The table gives calculated values of the electron affinity, ionisation energy and minimum direct gap for 7 films that contain sulfur. The calculations were done in VASP with r2SCAN. Before these calculations, the crystal structures were relaxed with PBEsol, which is another method.

```
crystal         crystal structure    film  electron affinity (eV)  ionisation energy (eV)  minimum direct gap (eV)
Mg3Se2S(010)               Cmc2_1  10.8 Å                    3.13                    6.51                      3.4
MgS(10-10)                 P6_3mc  10.4 Å                    3.27                    6.33                      3.2
Zn4TeS3(11-20)               P3m1   7.8 Å                    3.22                    5.75                      2.5
SnPbSeS(11-20)               P3m1   8.2 Å                    3.68                    4.59                      1.3
Ge3TeSeS(010)                  Cm   4.0 Å                    3.89                    5.07                      1.3
TiSnS4(110)                  Imma  10.0 Å                    5.33                    6.46                      1.1
NiS2(110)                    Pa-3   3.9 Å                    5.39                    5.58                      0.2
```

- Among these crystals, the electron affinity is largest for NiS2(110) (5.39 eV) and smallest for Mg3Se2S(010) (3.13 eV).
- The minimum direct gap and the electron affinity tend to move in opposite directions, so a larger minimum direct gap usually comes with a smaller electron affinity.
- MgS(10-10) and Zn4TeS3(11-20) go against this tendency. MgS(10-10) has the larger minimum direct gap of the two (3.2 eV against 2.5 eV), but its electron affinity (3.27 eV) is larger than that of Zn4TeS3(11-20) (3.22 eV).